## Results for crystals of space group P6/mmm: maximum atomic spin moment and degree of spin polarisation near the Fermi level

For 7 crystals of space group P6/mmm, the table gives the maximum atomic spin moment and degree of spin polarisation near the Fermi level. These are calculated values, obtained with WC in FLEUR. The structures used here come from an earlier relaxation with PBEsol. The column with the mean atomic mass needs no calculation, since it follows from the formula.

| crystal | max. spin moment of an atom (μB) | mean atomic mass (u) | degree of spin polarisation (%) |
|---|---|---|---|
| GdFe5 | 6.8 | 72.75 | 1 |
| Mn3Ge2Sn | 2.0 | 71.46 | 14 |
| LaMn2Co3 | 2.5 | 70.93 | 14 |
| LaNi5 | 0.3 | 72.06 | 18 |
| YIn2Ru3 | 0.6 | 103.63 | 20 |
| FeSn | 1.7 | 87.28 | 24 |
| FeGe | 1.3 | 64.24 | 56 |

As a rule, the maximum atomic spin moment is smaller where the degree of spin polarisation near the Fermi level is higher, with some exceptions. One exception is FeSn, with a degree of spin polarisation near the Fermi level of 24 % and a maximum atomic spin moment of 1.7 μB, compared with LaNi5, with a degree of spin polarisation near the Fermi level of 18 % and a maximum atomic spin moment of 0.3 μB. Its degree of spin polarisation near the Fermi level is higher, but its maximum atomic spin moment is larger. The maximum atomic spin moment is largest for GdFe5, with 6.8 μB, and smallest for LaNi5, with 0.3 μB.